Calculations with PBEsol in Quantum ESPRESSO provide the effective electron mass and mean nearest-neighbour distance of 8 crystals of three elements, which are given in the table below. The mean atomic mass follows from the formula and is therefore not a calculated result.

| crystal | structure | mean atomic mass (u) | electron mass (mₑ) | mean nearest-neighbour distance (Å) |
|---|---|---|---|---|
| Si3GeO8 | P2/m | 23.74 | 0.463 | 1.791 |
| Ca3As2O8 | R-3m | 30.62 | 0.427 | 1.839 |
| MgTiO3 | cubic perovskite | 24.03 | 0.316 | 2.056 |
| ScIn3O6 | R32 | 48.54 | 0.266 | 2.098 |
| YGaN2 | R-3m | 46.66 | 0.403 | 2.249 |
| Au2GeS3 | Fdd2 | 93.79 | 0.363 | 2.308 |
| Cs6I4O | R-3c | 120.10 | 0.333 | 3.213 |
| CsNaSe | half-Heusler | 78.29 | 0.295 | 3.354 |

On the whole, the crystals with the larger mean nearest-neighbour distance are also those with the higher mean atomic mass. Not every pair follows this pattern. For MgTiO3 the mean nearest-neighbour distance is 2.056 Å and for Ca3As2O8 it is 1.839 Å, so MgTiO3 has the larger mean nearest-neighbour distance, yet the mean atomic mass of MgTiO3, 24.03 u, is lower than the 30.62 u of Ca3As2O8. The mean nearest-neighbour distance ranges from 1.791 Å for Si3GeO8 to 3.354 Å for CsNaSe.